### Table of outward shift of the neighbours, maximum shift of a host atom and defect formation energy for point defects in crystals that contain antimony

This table gives the outward shift of the neighbours, maximum shift of a host atom and defect formation energy of 10 point defects in crystals that contain antimony as calculated with PBEsol in VASP.

| crystal | crystal structure | defect | mean outward shift of neighbours (Å) | max. shift of a host atom (Å) | defect formation energy (eV) |
|---|---|---|---|---|---|
| GaInSb2 | P-4m2 | Sb-on-Ga antisite, cell of 32 atoms | 0.25 | 0.25 | 1.4 |
| CrSb2 | I4/mcm | Sb-on-Cr antisite, cell of 24 atoms | 0.14 | 0.18 | 1.7 |
| InAlSb2 | Pmn2_1 | In-on-Al antisite, cell of 32 atoms | 0.12 | 0.12 | 0.1 |
| SrAg4SbAs | R3m | Ag-on-As antisite, cell of 28 atoms | 0.11 | 0.42 | 1.2 |
| In2SbAs | R3m | In-on-As antisite (site 1 of 2), cell of 32 atoms | 0.10 | 0.11 | 1.6 |
| AlBSbAs | Pmm2 | B vacancy, cell of 31 atoms | -0.07 | 0.35 | -0.7 |
| ScInSb2Te6 | – | Te vacancy (site 6 of 6), sheet, cell of 19 atoms | -0.09 | 0.25 | 1.2 |
| AlGaInSb3 | P3m1 | Sb vacancy (next to 1 Al and 3 In), cell of 23 atoms | -0.34 | 0.53 | 2.1 |
| GaAlSb2 | Cm | Ga vacancy, −1% biaxial strain in the (11-20) plane, cell of 31 atoms | -0.38 | 0.41 | 2.0 |
| In6SbAs2P3 | P-4m2 | In vacancy (site 2 of 3), cell of 23 atoms | -0.50 | 1.15 | 2.3 |

As a rule, where the outward shift of the neighbours is larger, the maximum shift of a host atom is smaller. The Sb-on-Ga antisite in GaInSb2 and the In-on-As antisite in In2SbAs go against this tendency: the Sb-on-Ga antisite in GaInSb2 has the larger outward shift of the neighbours (0.25 Å against 0.10 Å), yet its maximum shift of a host atom is larger, 0.25 Å against 0.11 Å.